Overview of lattice parameter b, volume per atom and lattice parameter c in crystals of space group Pma2 that contain silicon

Here you will find 7 crystals of space group Pma2 that contain silicon together with their lattice parameter b, volume per atom and lattice parameter c. Every value comes from a PBE calculation run in VASP 6.6.1.

| crystal | b (Å) | volume per atom (Å³) | c (Å) |
|---|---|---|---|
| Sc2Fe3CoSi4 | 7.02 | 13.1 | 7.430 |
| Sc2Fe3NiSi4 | 7.04 | 13.2 | 7.452 |
| Sc2CrFe3Si4 | 7.14 | 13.3 | 7.494 |
| SiGeSn2N4 | 7.69 | 13.6 | 5.058 |
| Hf2Mn4Si3Ge | 7.16 | 13.8 | 7.567 |
| SmScFe4Si4 | 7.20 | 14.1 | 7.666 |
| Lu2Fe4Si3Sn | 7.28 | 14.9 | 7.906 |

The lattice parameter b spans from 7.02 Å for Sc2Fe3CoSi4 up to 7.69 Å for SiGeSn2N4. Looking at volume per atom and lattice parameter b side by side, most crystals with a larger volume per atom also show a larger lattice parameter b.

An example that goes the other way: the volume per atom of SmScFe4Si4 (14.1 Å³) is larger than that of SiGeSn2N4 (13.6 Å³), and still SmScFe4Si4 has a smaller lattice parameter b, 7.20 Å compared with 7.69 Å. The 4 crystals that contain scandium have a mean lattice parameter b of 7.10 Å. The others average 7.38 Å. Keep in mind that PBE tends to overestimate volumes a little, which makes densities come out slightly low. These calculations cover properties, not whether a crystal can be made, and some of the crystals listed are purely hypothetical.